## Table of densities of states near the Fermi level for crystals that contain gold

Here are 14 crystals that contain gold with their densities of states near the Fermi level, calculated with PBEsol using GPAW 26.7.0. The crystal structures were relaxed with r2SCAN before these calculations. The mean atomic mass in the table is not a calculated result. It follows directly from the formula.

```
crystal,structure,mean atomic mass (u),DOS within 0.2 eV of the Fermi level (states/eV per atom)
InAu,P-3m1,155.9,0.399
Cs2InAuI6,P4/mmm,133.9,0.112
AgAuSn8,C222,125.5,0.463
CuAu2Sn,Heusler,144.0,0.256
Au8Pt,I4/mmm,196.8,0.285
In3Cu2Au2Sn,Pmm2,123.0,0.329
CuAuSn2,Pnnm,124.5,0.328
CoAuSn8,C222,120.6,0.401
CoCuAu2Sn4,P2/m,123.9,0.523
AuPdSn8,C222,125.3,0.414
Au3AsS4,I-42m,99.3,0.179
GaAu,Pnma,133.3,0.241
TiAu4,I4/m,167.1,0.680
K2Au3,Immm,133.8,0.207
```

No clear link shows up between the density of states near the Fermi level and the mean atomic mass in this set. TiAu4 has the highest density of states near the Fermi level in the table, at 0.680 states/eV per atom, and Cs2InAuI6 the lowest, at 0.112 states/eV per atom.